Using GPAW, r2SCAN calculations were carried out for 10 films that contain sulfur. The table holds their calculated electron affinity and band gap.

| crystal | crystal structure | film | electron affinity (eV) | band gap (eV) |
|---|---|---|---|---|
| CsCSN(100) | Pnma | 12.3 Å | 0.916 | 4.86 |
| CsLiS(11-20) | P6_3/mmc | 4.3 Å | 1.026 | 2.58 |
| BaNa2S2(11-20) | P-3m1 | 6.8 Å | 1.852 | 2.50 |
| Na4ZnCdS4(001) | I222 | 21.8 Å | 2.359 | 2.69 |
| Zn3TeSeS(100) | Imm2 | 6.1 Å | 3.530 | 1.97 |
| ZnHgS2(11-20) | R3m | 5.9 Å | 4.142 | 1.94 |
| CuInS2(110) | I-42d | 7.8 Å | 4.258 | 0.95 |
| Hg2TeS(11-20) | R3m | 8.8 Å | 4.378 | 1.03 |
| Cd5HgS6(010) | Cm | 12.6 Å | 4.485 | 1.63 |
| Zr2HfS6(10-10) | P-3m1 | 8.1 Å | 5.193 | 1.57 |

The electron affinity mostly fell as the band gap rose across the table. Against this, Cd5HgS6(010) had a larger band gap than CuInS2(110) (1.63 eV and 0.95 eV), while its electron affinity was larger (4.485 eV and 4.258 eV). Averaged over the 3 crystals that contain mercury, the electron affinity was 4.335 eV, against 2.733 eV for the rest. The electron affinity was largest for Zr2HfS6(10-10), with 5.193 eV, and smallest for CsCSN(100), with 0.916 eV.